**Table of density and volume per atom for crystals that contain phosphorus**

The following table gives density and volume per atom for 7 crystals that contain phosphorus. The values were obtained with AM05, as implemented in VASP. The mean atomic mass is not a calculated result but follows directly from the formula.

```
crystal	density (g/cm³)	volume per atom (Å³)	mean atomic mass (u)
TaP (I4_1md)	11.46	15.36	106.0
MgGeP2 (I-42d)	3.00	22.02	39.7
LaRu2P2 (I4/mmm)	7.88	16.98	80.6
BPO4 (I-4)	2.69	10.88	17.6
SrMn2P2 (P-3m1)	4.96	17.39	51.9
InP (zinc blende)	4.75	25.51	72.9
GaP (zinc blende)	4.15	20.14	50.3
```

The largest volume per atom belongs to InP (25.51 Å³). The smallest belongs to BPO4 (10.88 Å³). No clear link between the density and the volume per atom is apparent in these data. For each crystal the density follows from the mean atomic mass in u divided by the volume per atom in Å³, multiplied by 1.6605 to give g/cm³.